I computed maximum zone-centre phonon frequencies without LO shift for 13 crystals that contain tin with vdW-DF-cx, using SIESTA. The results are in the table. The mean atomic mass is not computed. I derived it from the formula.

```
crystal                max. phonon at Γ, no LO shift (cm⁻¹)  mean atomic mass (u)
CoNiSn8 (C222)                                       197.84                   107
SnO2 (P4_2/nmc)                                      682.47                    50
LiMgAuSn (F-43m)                                     310.10                    87
Si5Sn (Imm2)                                         500.65                    43
WSnO5 (I4mm)                                        1017.99                    55
LiSnBi (half-Heusler)                                179.24                   112
SiSnAs2 (I-42d)                                      388.49                    74
OsSnSe (Pmn2_1)                                      270.11                   129
CdSnO2 (P4mm)                                        465.64                    66
Mg2Sn (antifluorite)                                 231.45                    56
SiSn (wurtzite)                                      343.27                    73
GeSnS2 (Cmc2_1)                                      294.60                    64
CdSn2Se2S (P3m1)                                     206.30                    90
```

A higher mean atomic mass tends to go with a lower maximum zone-centre phonon frequency without LO shift, though not in every case. One exception: SiSnAs2 has a higher mean atomic mass than Mg2Sn, 74 u against 56 u, but its maximum zone-centre phonon frequency without LO shift is higher, 388.49 cm⁻¹ against 231.45 cm⁻¹. For WSnO5 and Mg2Sn the mean atomic mass is almost equal (55 u, 56 u). Their maximum zone-centre phonon frequencies without LO shift differ clearly, 1017.99 cm⁻¹ and 231.45 cm⁻¹.